Table of density of states near the Fermi level and work function for films that contain silicon

For 12 films that contain silicon, the density of states near the Fermi level and work function given here come from r2SCAN calculations run in the unnamed plane-wave code.

```json
[
  {"crystal": "Th3Si2(101)", "crystal structure": "P4/mbm", "film": "5.4 Å", "DOS within 0.2 eV of the Fermi level (states/eV per atom)": 1.09, "work function (eV)": 3.1},
  {"crystal": "CoSi2(111)", "crystal structure": "fluorite", "film": "9.3 Å", "DOS within 0.2 eV of the Fermi level (states/eV per atom)": 0.65, "work function (eV)": 5.3},
  {"crystal": "Hf2Si(100)", "crystal structure": "I4/mcm", "film": "9.8 Å", "DOS within 0.2 eV of the Fermi level (states/eV per atom)": 0.64, "work function (eV)": 2.9},
  {"crystal": "Hf2SiGe3(100)", "crystal structure": "–", "film": "8 Å, Si at the surface", "DOS within 0.2 eV of the Fermi level (states/eV per atom)": 0.63, "work function (eV)": 4.6},
  {"crystal": "TiTaSi2(100)", "crystal structure": "–", "film": "10 Å, Ti at the surface", "DOS within 0.2 eV of the Fermi level (states/eV per atom)": 0.59, "work function (eV)": 4.0},
  {"crystal": "TaSiGe(0001)", "crystal structure": "–", "film": "9 Å, Si at the surface", "DOS within 0.2 eV of the Fermi level (states/eV per atom)": 0.52, "work function (eV)": 4.5},
  {"crystal": "MoSiC2(11-20)", "crystal structure": "P3m1", "film": "7.7 Å", "DOS within 0.2 eV of the Fermi level (states/eV per atom)": 0.45, "work function (eV)": 4.6},
  {"crystal": "CoNiSi2(010)", "crystal structure": "–", "film": "12 Å, Co at the surface", "DOS within 0.2 eV of the Fermi level (states/eV per atom)": 0.43, "work function (eV)": 4.2},
  {"crystal": "TiMo2Si6(001)", "crystal structure": "C222", "film": "13.0 Å", "DOS within 0.2 eV of the Fermi level (states/eV per atom)": 0.40, "work function (eV)": 4.3},
  {"crystal": "CoNi2RuSi4(010)", "crystal structure": "–", "film": "12 Å, Ru at the surface", "DOS within 0.2 eV of the Fermi level (states/eV per atom)": 0.34, "work function (eV)": 4.2},
  {"crystal": "SiSn2Pb(010)", "crystal structure": "P2_1/m", "film": "8.9 Å", "DOS within 0.2 eV of the Fermi level (states/eV per atom)": 0.32, "work function (eV)": 4.6},
  {"crystal": "Pt2Si3(0001)", "crystal structure": "P6_3/mmc", "film": "18.2 Å", "DOS within 0.2 eV of the Fermi level (states/eV per atom)": 0.28, "work function (eV)": 4.3}
]
```

Sorting by work function does not bring the densities of states near the Fermi level into any clear order. The work functions span 2.9 eV (Hf2Si(100)) to 5.3 eV (CoSi2(111)).